### Crystals of space group P3m1: calculated volume per atom, minimum direct gap and density

For 8 crystals of space group P3m1, the table lists the volume per atom, minimum direct gap and density as computed with PBE+D3(BJ). I ran all calculations in Quantum ESPRESSO.

| crystal | volume per atom (Å³) | minimum direct gap (eV) | density (g/cm³) |
|---|---|---|---|
| AlB3PN3 | 8.255 | 1.721 | 3.33 |
| MgZnCdS3 | 22.218 | 1.776 | 3.72 |
| AlGaSeS | 22.981 | 1.653 | 3.75 |
| Al4Se3S | 23.758 | 2.209 | 3.29 |
| Ga7InSe8 | 25.051 | 0.609 | 5.11 |
| CuI | 25.339 | 1.595 | 6.24 |
| In4I3Cl | 36.945 | 1.429 | 4.92 |
| NaSbTe2 | 37.926 | 0.496 | 4.38 |

- I observe a tendency for the minimum direct gap to decrease as the density increases, with some exceptions.
- An exception is found for CuI and NaSbTe2: the density of CuI is higher (6.24 g/cm³ against 4.38 g/cm³), yet its minimum direct gap is larger (1.595 eV against 0.496 eV).
- CuI shows the highest density in the table, 6.24 g/cm³, while Al4Se3S shows the lowest, 3.29 g/cm³.

The calculations say nothing about whether each of these crystals can be produced, and some have so far only been described on paper.